# Table: maximum atomic spin moment and density of states near the Fermi level for crystals that contain cobalt

For this entry we calculated the maximum atomic spin moment and density of states near the Fermi level of 15 crystals that contain cobalt, using RPBE as implemented in SIESTA 5.4.2.

| crystal | structure | max. spin moment of an atom (μB) | DOS within 0.2 eV of the Fermi level (states/eV per atom) |
|---|---|---|---|
| CoPt | CsCl type | 2.019 | 1.682 |
| LaCo5 | P6/mmm | 1.510 | 1.645 |
| Co3Ru | Cmmm | 1.858 | 1.409 |
| InCoNi | P6_3/mmc | 1.204 | 1.361 |
| Co3Ir | Cmmm | 1.873 | 1.306 |
| Co3Rh | Cmmm | 1.852 | 1.290 |
| Ta2Co | antifluorite | 0.593 | 1.120 |
| CoF3 | R-3c | 3.082 | 1.087 |
| CoAg | WC type | 1.876 | 0.979 |
| MnCoO2 | R-3m | 4.397 | 0.948 |
| CoPtSi | Pm | 1.438 | 0.712 |
| Co2Ni2PtSi3 | Pm | 0.990 | 0.696 |
| BaCo2As2 | I4/mmm | 0.593 | 0.689 |
| HfVCo4Si4 | Cmmm | 1.729 | 0.643 |
| Fe2CoPd | P4/mmm | 3.006 | 0.618 |

In this table, the density of states near the Fermi level and the maximum atomic spin moment show no clear relation to each other.